Calculated values of distance to the site's neighbours and substitution energy are given below for 8 rhenium-doped crystals. All were obtained with PET-MAD-S 1.6 using UPET 0.3.1.

\begin{tabular}{lrrrr}
\hline
crystal & crystal structure & defect & mean distance to neighbours (Å) & substitution energy (eV) \\
\hline
TaW2 & P-3m1 & Re-doped, cell of 27 atoms & 2.759 & -0.06 \\
Mo & bcc & Re-doped, cell of 32 atoms & 2.733 & 0.14 \\
Pd & fcc & Re-doped, cell of 27 atoms & 2.709 & -0.23 \\
MoSiGe & I4mm & Re-doped, cell of 27 atoms & 2.657 & 0.54 \\
MoP & WC type & Re-doped, cell of 36 atoms & 2.442 & 0.90 \\
CdS & zinc blende & Re-doped, cell of 32 atoms & 2.284 & 4.39 \\
NbN & NiAs type & Re-doped, cell of 36 atoms & 2.164 & 4.40 \\
TiN & rock salt & Re-doped, cell of 32 atoms & 2.149 & 5.06 \\
\hline
\end{tabular}

Crystals with a larger distance to the site's neighbours tend to have a lower substitution energy. Against this trend, the substitution energy of Re-doped TaW2 (−0.06 eV) is higher than that of Re-doped Pd (−0.23 eV), even though the distance to the site's neighbours of Re-doped TaW2 (2.759 Å) is larger than that of Re-doped Pd (2.709 Å). The distance to the site's neighbours ranges from 2.149 Å for Re-doped TiN to 2.759 Å for Re-doped TaW2.